Substitution energy and change in volume per atom of phosphorus-doped crystals that contain carbon, calculated values

For 9 phosphorus-doped crystals that contain carbon, we calculated the substitution energy and change in volume per atom with PET-OMAD-S, using UPET. The results are given below.

```
crystal    crystal structure                                                              defect  substitution energy (eV)  change in volume (%)
TaC                   I4/mmm  P-doped, −1.6% biaxial strain in the (001) plane, cell of 32 atoms                      2.16                   1.3
SiC                     P3m1                                           P-doped, cell of 40 atoms                      0.66                  −0.5
SiGe5C6                 P31m                                           P-doped, cell of 36 atoms                      0.54                   3.1
Hf6C5                   C2/m                                           P-doped, cell of 33 atoms                      0.31                   2.3
NbMo3C2N2               P3m1                                           P-doped, cell of 32 atoms                      0.13                   2.8
ZrVC2                 P4/mmm                                           P-doped, cell of 32 atoms                     −0.02                   2.6
Ta2WMoC4                Amm2                                           P-doped, cell of 24 atoms                     −0.04                   3.3
Si3C                    R-3m                                           P-doped, cell of 32 atoms                     −0.59                   3.9
Si5Ge3C2                 R3m                                           P-doped, cell of 30 atoms                     −1.48                   3.7
```

The change in volume per atom mostly decreases as the substitution energy increases. P-doped SiGe5C6 departs from this trend. Its substitution energy is higher than that of P-doped ZrVC2 (0.54 eV against −0.02 eV), yet its change in volume per atom is larger (3.1 % against 2.6 %). P-doped TaC has the highest substitution energy in the table, and P-doped Si5Ge3C2 has the lowest substitution energy.

Each defect is neutral, and its energy refers to exchange of atoms with the pure elements.